On the band gap and lattice parameter c of crystals of space group I4/m

The following table lists 6 crystals of space group I4/m together with their band gap and lattice parameter c, values that were obtained from rSCAN calculations carried out in VASP 6.6.1.

```
crystal    band gap (eV)  c (Å)
Ba4MgO5             2.64  5.396
Ba4CaO5             2.54  5.415
Ba4CdO5             2.63  5.451
Ba4SrO5             2.50  5.463
Ba4PbO5             2.43  5.468
Sr2HfSnO6           4.96  8.219
```

For the crystals considered here, knowing the lattice parameter c says little about the band gap, as no consistent relation between them can be seen.